Data memo: distance to the site's neighbours, change in volume per atom and substitution energy of point defects in crystals that contain molybdenum

The table lists the distance to the site's neighbours, change in volume per atom and substitution energy of 11 point defects in crystals that contain molybdenum, calculated with PBE+D3(BJ) in VASP.

| crystal | crystal structure | defect | mean distance to neighbours (Å) | change in volume (%) | substitution energy (eV) |
|---|---|---|---|---|---|
| Mo2TeSeS2 | P3m1 | I-doped, cell of 24 atoms | 2.755 | -0.2 | 0.751 |
| ZrMoTeS3 | P3m1 | Ta-doped, cell of 24 atoms | 2.441 | -1.5 | 0.963 |
| MoS2 | P6_3/mmc | Sc-doped, cell of 24 atoms | 2.479 | 2.1 | 0.714 |
| MoSnS4 | P-6m2 | Sc-doped, −2% biaxial strain in the (0001) plane, cell of 24 atoms | 2.512 | 1.0 | -3.709 |
| TaMoS4 | P-6m2 | Re-doped, −1.2% biaxial strain in the (0001) plane, cell of 24 atoms | 2.395 | -1.5 | 1.262 |
| W3MoTe4Se4 | P3m1 | P-doped, cell of 36 atoms | 2.428 | -1.0 | 0.905 |
| Mo4Se7S | P3m1 | P-doped, cell of 36 atoms | 2.412 | -1.2 | 1.163 |
| Mo2TeSe3 | P3m1 | As-doped, −3% biaxial strain in the (0001) plane, cell of 24 atoms | 2.528 | -1.8 | 1.392 |
| W3MoSe4S4 | Cm | As-doped, cell of 24 atoms | 2.539 | -1.0 | 1.526 |
| MoSnSe4 | P-6m2 | As-doped, cell of 24 atoms | 2.596 | -2.0 | 0.916 |
| NbMo3Se8 | Pmm2 | Te-doped, cell of 24 atoms | 2.704 | 1.3 | 0.608 |

Sorting by substitution energy shows a tendency: a higher substitution energy is usually paired with a smaller change in volume per atom. As-doped W3MoSe4S4 departs from the tendency relative to As-doped MoSnSe4: a higher substitution energy (1.526 eV against 0.916 eV) with a larger change in volume per atom (-1.0 % against -2.0 %). The substitution energy ranges from -3.709 eV for Sc-doped MoSnS4 to 1.526 eV for As-doped W3MoSe4S4. The energies given are for neutral defects. Atoms added or removed are exchanged with the pure elements.